## Calculated density and lattice parameter a for crystals with the cubic Laves structure

Here are 13 crystals with the cubic Laves structure. The density and lattice parameter a in each row come from WC calculations run in SIESTA 5.4.2.

<table>
<tr><th>crystal</th><th>density (g/cm³)</th><th>a (Å)</th></tr>
<tr><td>ScAl2</td><td>3.066</td><td>7.54</td></tr>
<tr><td>Li2La</td><td>3.350</td><td>8.46</td></tr>
<tr><td>Li2Lu</td><td>4.836</td><td>8.03</td></tr>
<tr><td>MgCu2</td><td>5.982</td><td>6.95</td></tr>
<tr><td>CaRh2</td><td>7.821</td><td>7.48</td></tr>
<tr><td>HfV2</td><td>9.806</td><td>7.24</td></tr>
<tr><td>TaV2</td><td>10.618</td><td>7.07</td></tr>
<tr><td>TaNb2</td><td>11.131</td><td>7.59</td></tr>
<tr><td>HfMo2</td><td>11.581</td><td>7.52</td></tr>
<tr><td>NaPt2</td><td>13.028</td><td>7.50</td></tr>
<tr><td>LiPt2</td><td>13.246</td><td>7.36</td></tr>
<tr><td>LaPt2</td><td>14.981</td><td>7.77</td></tr>
<tr><td>HfTa2</td><td>15.370</td><td>7.76</td></tr>
</table>

No clear link between the density and the lattice parameter a shows up in these rows. Split the table: 3 crystals contain platinum. Their mean density is 13.752 g/cm³, against 8.356 g/cm³ for the rest. The density ranges from 3.066 g/cm³ for ScAl2 up to 15.370 g/cm³ for HfTa2.